The table lists the band gap, mean nearest-neighbour distance and density of 8 crystals that contain lithium, calculated with r2SCAN in GPAW.

| crystal | band gap (eV) | mean nearest-neighbour distance (Å) | density (g/cm³) |
|---|---|---|---|
| BaLiF3 (cubic perovskite) | 7.3 | 2.1644 | 5.2 |
| Li2MgPb (P6_3/mmc) | 0.0 | 2.8574 | 4.5 |
| LiGa2AgTe4 (I-4) | 1.5 | 2.6655 | 5.3 |
| Li2Pb5 (P4/mbm) | 0.0 | 3.1428 | 9.3 |
| LiMgPdSb (F-43m) | 0.0 | 2.8215 | 6.2 |
| LiCdAs (half-Heusler) | 0.4 | 2.7191 | 5.2 |
| LiCl (CsCl type) | 5.3 | 2.8275 | 2.0 |
| LiCdF3 (cubic perovskite) | 3.1 | 2.3527 | 3.6 |

Crystals with a larger mean nearest-neighbour distance tend to have a smaller band gap, though not without exception. The tendency does not hold for LiCl and LiGa2AgTe4. Although LiCl has a larger mean nearest-neighbour distance (2.8275 Å, compared with 2.6655 Å), its band gap is larger: 5.3 eV against 1.5 eV. Similar mean nearest-neighbour distances, 2.8215 Å and 2.8275 Å, go with clearly different band gaps in LiMgPdSb and LiCl: 0.0 eV and 5.3 eV.